The following table gives minimum optical phonon frequency, Young's modulus and elastic constant C33 for each of 8 crystals that contain gold, as calculated at the PET-OMat-S level in UPET 0.3.1.

| crystal | min. optical phonon at Γ (cm⁻¹) | Young's modulus (GPa) | C33 (GPa) |
|---|---|---|---|
| Zn2CoAu (P4/mmm) | 97 | 110 | 159 |
| GaAuO2 (R-3m) | 96 | 147 | 403 |
| NiAuSn2 (R3) | 50 | 66 | 158 |
| InAuTeSe (R3m) | 25 | 25 | 52 |
| Fe2Co2Au3 (I4mm) | 46 | 102 | 168 |
| AgAuI2 (R3m) | 14 | 17 | 43 |
| AuSbO2 (R-3m) | −85 | 30 | 199 |
| Zn2AuIrGe2 (R3m) | 39 | 48 | 121 |

The minimum optical phonon frequency ranges from −85 cm⁻¹ for AuSbO2 to 97 cm⁻¹ for Zn2CoAu. When the crystals are compared pairwise, the one with the higher Young's modulus mostly has the higher minimum optical phonon frequency too. Against this trend, GaAuO2 has a higher Young's modulus than Zn2CoAu (147 GPa versus 110 GPa), and still the minimum optical phonon frequency of GaAuO2 is lower: 96 cm⁻¹ against 97 cm⁻¹. Imaginary phonon frequencies are reported here as negative values. If the table contains any, the structure in this form is not stable.